This covers 8 films that contain fluorine. The ionisation energy, electron affinity and band gap in the table were all obtained from PBEsol calculations in VASP 6.6.1. The atomic positions and cells were relaxed with PBE first, and the calculations here were run on those structures.

\begin{tabular}{lrrrrr}
\hline
crystal & crystal structure & film & ionisation energy (eV) & electron affinity (eV) & band gap (eV) \\
\hline
Rb2SnF6(10-10) & P-3m1 & 21.4 Å & 7.4 & 2.28 & 5.1 \\
LuYSe2F2(11-20) & R-3m & 8.1 Å & 5.3 & 3.10 & 2.2 \\
BiF3(100) & Pnma & 9.8 Å & 7.7 & 3.32 & 4.4 \\
Pb2ClOF(110) & Cmme & 8.0 Å & 5.6 & 3.08 & 2.5 \\
Al4N3F3(100) & C2 & 16.4 Å & 4.8 & 3.23 & 1.6 \\
LuF3(11-20) & P-3m1 & 7.7 Å & 8.8 & 2.11 & 6.6 \\
MgF2(001) & Pa-3 & 10.0 Å & 8.2 & 2.91 & 5.3 \\
Cd3Br2F4(111) & – & 10 Å, Br at the surface & 7.1 & 5.18 & 2.0 \\
\hline
\end{tabular}

Broadly, the crystals with a larger band gap are the ones with a higher ionisation energy, though there are exceptions. One exception is Rb2SnF6(10-10) compared with BiF3(100): the band gap of Rb2SnF6(10-10) is larger (5.1 eV against 4.4 eV), but its ionisation energy is lower, at 7.4 eV against 7.7 eV. LuF3(11-20) has the largest band gap in the table (6.6 eV), and Al4N3F3(100) has the smallest band gap (1.6 eV).